For 8 crystals of space group Pm I computed the density, mean nearest-neighbour distance and band gap using GFN1-xTB as implemented in tblite. The values are collected below. The mean atomic mass is determined by the formula and is not a computed result.

| crystal | density (g/cm³) | mean atomic mass (u) | mean nearest-neighbour distance (Å) | band gap (eV) |
|---|---|---|---|---|
| Si16Ge2SnPb | 3.262 | 46 | 2.4373 | 0.00 |
| Si5GeN8 | 3.335 | 23 | 1.7739 | 3.91 |
| Si5SnN8 | 3.807 | 27 | 1.7663 | 1.63 |
| Si4SnC3 | 4.061 | 33 | 1.9078 | 0.00 |
| TiMoS4 | 4.323 | 45 | 2.4117 | 0.00 |
| Si5PbN8 | 4.417 | 33 | 1.7810 | 2.09 |
| W2Mo2Se7S | 8.308 | 95 | 2.5188 | 1.16 |
| ReW3Se6S2 | 9.682 | 106 | 2.4910 | 0.00 |

I see the mean atomic mass and the band gap moving in opposite directions in most cases: a crystal with a higher mean atomic mass usually has a smaller band gap. Compare W2Mo2Se7S with Si4SnC3: the first has the higher mean atomic mass (95 u against 33 u) and still the larger band gap (1.16 eV against 0.00 eV).